For 18 crystals of space group Immm, formation energy and volume per atom as calculated with PBEsol using GPAW. Unlike the other columns, mean atomic mass follows directly from the formula.

| crystal | mean atomic mass (u) | formation energy (eV/atom) | volume per atom (Å³) |
|---|---|---|---|
| Ti3SiO8 | 25 | −2.9593 | 9.76 |
| HfTi2SiO8 | 36 | −3.0328 | 10.29 |
| TiTa2C3 | 74 | −0.8059 | 10.65 |
| Ti2NbWO8 | 42 | −2.6787 | 10.88 |
| Ta2NbC3 | 82 | −0.6689 | 10.97 |
| SiSn3O8 | 43 | −1.9256 | 11.03 |
| HfTa2C3 | 96 | −0.8070 | 11.35 |
| Hf2TaC3 | 96 | −0.9226 | 11.79 |
| Al3CoPtRh | 73 | −0.8520 | 13.04 |
| BaY2CoO5 | 50 | −2.8031 | 13.26 |
| Ni2RuSi6 | 43 | −0.4605 | 13.61 |
| NiIr2Si6 | 68 | −0.5286 | 14.54 |
| NiCuAg2Sn2 | 96 | −0.0096 | 17.36 |
| Ag5Br2Cl3 | 81 | −0.3990 | 21.31 |
| Cd3Se2S | 88 | −0.4925 | 21.32 |
| Au5Br2Cl3 | 125 | 0.1423 | 21.47 |
| Ge2SnTeSe2 | 92 | −0.2172 | 24.60 |
| Cd2SnTeSe2 | 105 | −0.3839 | 25.01 |

Volume per atom and formation energy tend to rise together in this table. For BaY2CoO5 the volume per atom is larger than for TiTa2C3 (13.26 Å³, 10.65 Å³), but the formation energy is lower (−2.8031 eV/atom, −0.8059 eV/atom).